We calculated the maximum gap near the Fermi level and maximum atomic spin moment of 6 point defects in crystals that contain chlorine with AM05, using VASP, and collected the results in the table. The structures used here come from an earlier relaxation with r2SCAN, a different method.

| crystal | crystal structure | defect | max. gap near the Fermi level (eV) | max. spin moment of an atom (μB) |
|---|---|---|---|---|
| Ca2Br3Cl | Pm | Bi-doped, cell of 24 atoms | 2.2 | 0.57 |
| Li5NCl2 | R-3m | C-doped, cell of 32 atoms | 1.2 | 0.33 |
| Ca3AsCl3 | Pm-3m | Cl vacancy, cell of 27 atoms | 1.2 | 0.07 |
| BaCl2 | fluorite | Y-doped, cell of 24 atoms | 5.0 | 0.62 |
| Li3BrCl2 | Immm | Se-doped, cell of 30 atoms | 4.1 | 0.43 |
| Li3ClO | Pm-3m | N-doped, cell of 40 atoms | 3.8 | 0.53 |

- Start with the extremes: the maximum atomic spin moment is largest for Y-doped BaCl2, at 0.62 μB, and smallest for the Cl vacancy in Ca3AsCl3, at 0.07 μB.
- Compare the maximum atomic spin moment and maximum gap near the Fermi level columns: a larger maximum atomic spin moment tends to go with a larger maximum gap near the Fermi level.
- An exception is Bi-doped Ca2Br3Cl: its maximum atomic spin moment is larger than that of Se-doped Li3BrCl2 (0.57 μB against 0.43 μB), yet its maximum gap near the Fermi level is smaller (2.2 eV against 4.1 eV).